This table holds calculated mean nearest-neighbour distance and band gap for 11 crystals that contain gallium, obtained with r2SCAN+D3(BJ) in VASP. The mean atomic mass came from the formula, not from the calculations.

| crystal | mean nearest-neighbour distance (Å) | band gap (eV) | mean atomic mass (u) |
|---|---|---|---|
| GaH2N (P3m1) | 1.293 | 3.94 | 21.44 |
| Ga6TeSe5 (Cm) | 2.458 | 1.27 | 78.40 |
| AlGaIn2N4 (P-42m) | 1.974 | 1.21 | 47.80 |
| AlGaSbAs (P3m1) | 2.502 | 0.74 | 73.35 |
| AlGa2BAs4 (Pmm2) | 2.186 | 0.59 | 59.62 |
| GaInTe2 (R3m) | 2.683 | 0.53 | 109.94 |
| Ga6Te7Se2 (C2/m) | 2.634 | 0.00 | 97.97 |
| Ga2CdBi2 (Cmmm) | 2.856 | 0.00 | 133.96 |
| NaGaTeSe (P6_3mc) | 2.739 | 0.00 | 74.82 |
| GaAuO2 (P4/mmm) | 2.067 | 0.00 | 74.67 |
| GaAgSeS (R3m) | 2.502 | 0.00 | 72.16 |

At the top of the range in mean nearest-neighbour distance stood Ga2CdBi2 with 2.856 Å, and at the bottom GaH2N with 1.293 Å. A higher mean atomic mass tended to go with a larger mean nearest-neighbour distance. One exception was Ga6Te7Se2: its mean atomic mass was higher than that of NaGaTeSe (97.97 u against 74.82 u), yet its mean nearest-neighbour distance was smaller (2.634 Å against 2.739 Å).